# Calculated ionisation energy and band gap for films that contain titanium

For 12 films that contain titanium, the table gives the ionisation energy and band gap as calculated with HSEsol using VASP 6.6.1. The geometries used here had been relaxed with PBEsol.

| crystal | crystal structure | film | ionisation energy (eV) | band gap (eV) |
|---|---|---|---|---|
| TiSiC2(11-20) | P3m1 | 6.5 Å | 4.720 | 1.65 |
| Sr2TiO4(001) | I4/mmm | 12.5 Å | 5.132 | 3.51 |
| TiSiN2O(010) | Cc | 8.7 Å | 5.980 | 3.01 |
| HfTiSe4(010) | Pc | 19.4 Å | 6.166 | 0.84 |
| Ti4SeO7(100) | – | 12 Å, Se at the surface | 7.175 | 2.21 |
| TiO2(001) | P4_2/mnm | 5.9 Å | 7.916 | 4.21 |
| ZrTiO4(100) | I-4m2 | 3.9 Å | 8.322 | 5.28 |
| MgHfTiO5(100) | C2/m | 10.0 Å | 8.457 | 4.17 |
| HfTiO4(010) | P2_1/m | 5.8 Å | 8.758 | 5.76 |
| TiSiO4(100) | Cmmm | 12.5 Å | 8.777 | 2.74 |
| TiGeO4(100) | Pmn2_1 | 5.8 Å | 9.170 | 4.59 |
| TiGe2O6(001) | C2 | 17.3 Å | 9.636 | 5.40 |

The band gap and the ionisation energy mostly rise together across the table. Compared with TiSiO4(100), TiO2(001) has the larger band gap (4.21 eV against 2.74 eV) and still the lower ionisation energy (7.916 eV against 8.777 eV). The highest ionisation energy is found for TiGe2O6(001) and the lowest for TiSiC2(11-20), with 9.636 eV and 4.720 eV.